The formation energies given here for 15 crystals that contain aluminium were obtained by calculation, with PBE as the method and CP2K 2026.2 as the code. Unlike the other columns, the mean atomic mass comes from the formula of each crystal rather than from the calculations.

| crystal | mean atomic mass (u) | formation energy (eV/atom) |
|---|---|---|
| Al4Ga3InN8 (P-4) | 34.0 | −0.828 |
| Al4Co3Pt (P4/mmm) | 60.0 | −0.663 |
| Na2AlInSi4O12 (C2) | 24.6 | −2.574 |
| AlGaAg2S4 (Ama2) | 55.1 | −0.570 |
| TiAl4Mo (P2/m) | 42.0 | −0.310 |
| AlGa4P2N3 (Cm) | 41.0 | −0.382 |
| Al2AgPd (Heusler) | 67.1 | −0.443 |
| AlGa2InS6 (Cm) | 47.4 | −0.695 |
| TiAl3Pt2 (P-3m1) | 86.5 | −0.553 |
| AlGaInN3 (I4mm) | 42.3 | −0.197 |
| Zr4Al3Ga (Pmmm) | 64.4 | −0.467 |
| ZnAl3Ga4 (Cm) | 53.2 | 0.055 |
| TaAl5 (P6_322) | 52.6 | −0.159 |
| AlGa3Sb4 (P3m1) | 90.4 | −0.165 |
| Al2Ga3InP6 (P1) | 47.0 | −0.449 |

Looking at the formation energy column, ZnAl3Ga4 stands at the top with 0.055 eV/atom, whereas Na2AlInSi4O12, at −2.574 eV/atom, has the lowest formation energy of the table. The values for formation energy and mean atomic mass appear unrelated in this table. The 5 crystals that contain indium have a mean formation energy of −0.949 eV/atom, while the remaining crystals average −0.366 eV/atom.